Calculated mean nearest-neighbour distance and Poisson's ratio for a set of crystals that contain mercury

This screening covered 7 crystals that contain mercury. Their mean nearest-neighbour distance and Poisson's ratio were computed with PBEsol in VASP 6.6.1 and are collected in the table.

```
crystal	structure	mean nearest-neighbour distance (Å)	Poisson's ratio
Na2HgO2	I4/mmm	2.127	0.29
ZnHgS2	P-4m2	2.387	0.35
ZnHg2Se3	P3m1	2.554	0.36
Lu2HgS4	spinel	2.575	0.36
NiCu2Hg	P4/mmm	2.633	0.33
Hg2Ge	antifluorite	2.851	0.48
HgTe	NiAs type	3.025	0.39
```

At the two ends of the mean nearest-neighbour distance range stand HgTe, at the top with 3.025 Å, and Na2HgO2, at the bottom with 2.127 Å. There is a general trend for the Poisson's ratio and the mean nearest-neighbour distance to rise together, although it does not hold for every crystal. The rule does not hold for every pair. Although ZnHg2Se3 has the higher Poisson's ratio (0.36, compared with 0.33 for NiCu2Hg), its mean nearest-neighbour distance of 2.554 Å is smaller than the 2.633 Å of NiCu2Hg.